For each of 14 point defects in crystals that contain phosphorus the table gives change in volume per atom and distance to the site's neighbours from r2SCAN+rVV10 calculations run in VASP 6.6.1.

```
crystal     crystal structure                                           defect  change in volume (%)  mean distance to neighbours (Å)
GaB3P2N2                   Cm                        S-doped, cell of 32 atoms                   0.1                           1.9093
BP                        R3m                       Si-doped, cell of 50 atoms                  -0.6                           1.9192
Nb2PC                P6_3/mmc                       Ta-doped, cell of 32 atoms                  -0.1                           2.2050
TiCrP                   P-62m                                         16.7% As                   1.9                           2.3671
AlInSbP                   R3m                                           25% Be                  -3.4                           2.3968
AlGaPN                   P3m1                       Pb-doped, cell of 32 atoms                   3.9                           2.4253
LaNi2P2                I4/mmm                                            25% S                   4.9                           2.4564
MnPS3                    C2/m                       Co-doped, cell of 30 atoms                  -1.2                           2.5142
TaWMo2P4                 Pmm2  25% As, −0.8% biaxial strain in the (001) plane                   2.1                           2.5389
NiPS3                    C2/m                                           25% Mg                   2.7                           2.5709
TaNb3As2P2               Pmm2                                           25% Si                  -0.4                           2.5822
Sr3P4                    Fdd2                       Se-doped, cell of 28 atoms                   1.3                           2.6596
Lu4P2S3                 P-6m2                       Ge-doped, cell of 27 atoms                   1.1                           3.0953
SnPS3                     R-3                       Tl-doped, cell of 30 atoms                  -0.1                           3.2939
```

A plot of distance to the site's neighbours against change in volume per atom for these crystals would show scatter rather than a trend. LaNi2P2 with 25% S has the largest change in volume per atom in the table (4.9 %), and AlInSbP with 25% Be has the smallest change in volume per atom (-3.4 %).